**Crystals that contain chromium compared by maximum atomic spin moments**

Below you'll find maximum atomic spin moments for 8 crystals that contain chromium. These are calculated values (PBE+U, run in GPAW). The atomic positions and cells were relaxed with PBEsol first, and the calculations here were run on those structures. Mean atomic mass is just worked out from the formula, so it isn't a computed result like the other columns.

| crystal | mean atomic mass (u) | max. spin moment of an atom (μB) |
|---|---|---|
| TaCrO4 (I4_1md) | 49.49 | 2.82 |
| Rb2KCrF6 (Fm-3m) | 37.60 | 2.81 |
| Li8CrO6 (R-3) | 13.57 | 2.03 |
| KCrAs2O7 (C2) | 32.08 | 2.83 |
| Cr3MoO8 (P2/m) | 31.66 | 2.69 |
| Li2CrF6 (P4_2/mnm) | 19.98 | 1.97 |
| LiCrO2 (C2/m) | 22.73 | 2.79 |
| CrAgO2 (C2/m) | 47.97 | 2.81 |

Of all the crystals listed, KCrAs2O7 has the largest maximum atomic spin moment and Li2CrF6 the smallest maximum atomic spin moment: 2.83 μB and 1.97 μB, respectively. Going up in maximum atomic spin moment, the mean atomic mass mostly goes up as well: a larger maximum atomic spin moment tends to come with a higher mean atomic mass.

KCrAs2O7 doesn't fit that tendency. Its maximum atomic spin moment is larger than that of CrAgO2 (2.83 μB against 2.81 μB), yet its mean atomic mass is lower (32.08 u against 47.97 u). With 2.82 μB and 2.79 μB, TaCrO4 and LiCrO2 are almost level in maximum atomic spin moment. Their mean atomic mass is another matter: 49.49 u against 22.73 u.